Calculated maximum zone-centre phonon frequency without LO shift, density, minimum direct gap and mean nearest-neighbour distance for crystals of three elements

For 10 crystals of three elements, the maximum zone-centre phonon frequency without LO shift, density, minimum direct gap and mean nearest-neighbour distance were computed at the PBEsol+D3(BJ) level with the unnamed plane-wave code. The table gives the results.

| crystal | max. phonon at Γ, no LO shift (cm⁻¹) | density (g/cm³) | minimum direct gap (eV) | mean nearest-neighbour distance (Å) |
|---|---|---|---|---|
| WMoS4 (P-6m2) | 477 | 6.9 | 1.658 | 2.3845 |
| Mg2Al2Se5 (P-3m1) | 480 | 4.2 | 1.336 | 2.4402 |
| AlCuS2 (P6_3/mmc) | 517 | 3.6 | 1.474 | 2.1740 |
| AlAuS2 (P6_3/mmc) | 522 | 6.5 | 1.593 | 2.2964 |
| KNbO3 (P4mm) | 578 | 4.8 | 2.430 | 2.0928 |
| Mg2ZnO3 (P-3m1) | 628 | 4.9 | 3.322 | 2.0894 |
| Mg2SnO4 (spinel) | 718 | 5.0 | 2.100 | 1.9936 |
| Mg2TiO4 (spinel) | 782 | 3.7 | 4.606 | 1.8962 |
| Mg2SiO4 (spinel) | 825 | 3.6 | 5.127 | 1.7747 |
| AlCuO2 (P6_3/mmc) | 853 | 5.2 | 2.464 | 1.8551 |

The mean nearest-neighbour distance and the maximum zone-centre phonon frequency without LO shift tend to move in opposite directions. Where the mean nearest-neighbour distance is larger, the maximum zone-centre phonon frequency without LO shift is mostly lower. An exception appears between Mg2Al2Se5 (mean nearest-neighbour distance 2.4402 Å, maximum zone-centre phonon frequency without LO shift 480 cm⁻¹) and WMoS4 (mean nearest-neighbour distance 2.3845 Å, maximum zone-centre phonon frequency without LO shift 477 cm⁻¹). The mean nearest-neighbour distance is larger for Mg2Al2Se5, but its maximum zone-centre phonon frequency without LO shift is higher. The mean nearest-neighbour distance is largest for Mg2Al2Se5 at 2.4402 Å and smallest for Mg2SiO4 at 1.7747 Å.